For 6 crystals of space group P-62m I calculated the densities of states near the Fermi level with r2SCAN in VASP. The results are in the table that follows. Before these calculations, all structures had been relaxed with PBE. Unlike the calculated columns, the mean atomic mass needs nothing beyond the formula.

```json
[
  {"crystal": "MgAuP", "mean atomic mass (u)": 84.1, "DOS within 0.2 eV of the Fermi level (states/eV per atom)": 0.11},
  {"crystal": "Pd6Si2Ge", "mean atomic mass (u)": 85.3, "DOS within 0.2 eV of the Fermi level (states/eV per atom)": 0.23},
  {"crystal": "MnAgP", "mean atomic mass (u)": 64.6, "DOS within 0.2 eV of the Fermi level (states/eV per atom)": 0.37},
  {"crystal": "Ni6Si2Ge", "mean atomic mass (u)": 53.4, "DOS within 0.2 eV of the Fermi level (states/eV per atom)": 0.39},
  {"crystal": "Ni6Si2B", "mean atomic mass (u)": 46.6, "DOS within 0.2 eV of the Fermi level (states/eV per atom)": 0.43},
  {"crystal": "Ti3Co3Si2Ge", "mean atomic mass (u)": 49.9, "DOS within 0.2 eV of the Fermi level (states/eV per atom)": 0.71}
]
```

No crystal in the table exceeds Ti3Co3Si2Ge in density of states near the Fermi level (0.71 states/eV per atom), and none falls below MgAuP (0.11 states/eV per atom). I see a tendency for the mean atomic mass to run against the density of states near the Fermi level: where the density of states near the Fermi level is higher, the mean atomic mass is mostly lower. An example against the trend: Pd6Si2Ge has a higher density of states near the Fermi level than MgAuP, 0.23 states/eV per atom compared with 0.11 states/eV per atom, and still a higher mean atomic mass, 85.3 u compared with 84.1 u.